# Calculated mean nearest-neighbour distance, maximum zone-centre phonon frequency without LO shift and density for crystals that contain indium

The following values of mean nearest-neighbour distance, maximum zone-centre phonon frequency without LO shift and density were obtained by calculation for 13 crystals that contain indium. All calculations used PBE+D3(BJ) as implemented in SIESTA.

| crystal | structure | mean nearest-neighbour distance (Å) | max. phonon at Γ, no LO shift (cm⁻¹) | density (g/cm³) |
|---|---|---|---|---|
| In2SbAs | P3m1 | 2.7136 | 206 | 5.494 |
| InTe | P6_3/mmc | 2.8388 | 209 | 5.578 |
| GaInAs2 | P-4m2 | 2.5345 | 243 | 5.335 |
| In2SbP | P-4m2 | 2.6605 | 282 | 5.224 |
| Ga3InTeSe3 | P3m1 | 2.5642 | 298 | 5.192 |
| InP | zinc blende | 2.5639 | 302 | 4.665 |
| AlIn2Sb3 | I-4m2 | 2.7596 | 312 | 5.194 |
| InP | wurtzite | 2.5651 | 328 | 4.649 |
| GaIn4Sb3P2 | R3m | 2.6363 | 331 | 5.258 |
| Al3InP4 | P-43m | 2.3998 | 437 | 3.054 |
| In2AsN | Pmn2_1 | 2.3134 | 469 | 6.103 |
| Sr2InSbO6 | P4/mmm | 2.1822 | 712 | 5.920 |
| AlInCu2O4 | P-3m1 | 1.9149 | 740 | 5.750 |

Of all entries, InTe has the largest mean nearest-neighbour distance (2.8388 Å) and AlInCu2O4 the smallest (1.9149 Å). The data indicate that a smaller mean nearest-neighbour distance is usually found alongside a higher maximum zone-centre phonon frequency without LO shift. AlIn2Sb3 and GaInAs2 do not follow the tendency. The maximum zone-centre phonon frequency without LO shift is 312 cm⁻¹ for AlIn2Sb3 and 243 cm⁻¹ for GaInAs2, so higher for AlIn2Sb3, while the mean nearest-neighbour distance of AlIn2Sb3 (2.7596 Å) is larger than that of GaInAs2 (2.5345 Å).